## Table of minimum direct gap and ionisation energy for films with (11-20) faces that contain germanium

The following table holds the minimum direct gap and ionisation energy of 8 films with (11-20) faces that contain germanium. Each value was obtained from an LDA calculation in CP2K.

| crystal | crystal structure | film | minimum direct gap (eV) | ionisation energy (eV) |
|---|---|---|---|---|
| GeSn2C(11-20) | R3m | 5.9 Å | 0.4 | 4.50 |
| SiGe2Pb(11-20) | P3m1 | 8.3 Å | 0.7 | 4.77 |
| CdGeO3(11-20) | R-3c | 7.9 Å | 1.1 | 6.87 |
| GeSnTeS(11-20) | R3m | 4.2 Å | 1.3 | 4.99 |
| Si5Ge(11-20) | P3m1 | 5.8 Å, H-capped | 1.5 | 4.73 |
| Si2Ge(11-20) | P3m1 | 5.9 Å, H-capped | 1.5 | 4.62 |
| Ge3Sn(11-20) | R3m | 4.2 Å, H-capped | 2.1 | 4.68 |
| SiGe(11-20) | wurtzite | 5.8 Å, H-capped | 2.6 | 4.92 |

In these data, the ionisation energy and the minimum direct gap appear unrelated. With an ionisation energy of 4.99 eV, GeSnTeS(11-20) is close to SiGe(11-20) at 4.92 eV. Its minimum direct gap of 1.3 eV, however, lies well apart from the 2.6 eV of SiGe(11-20).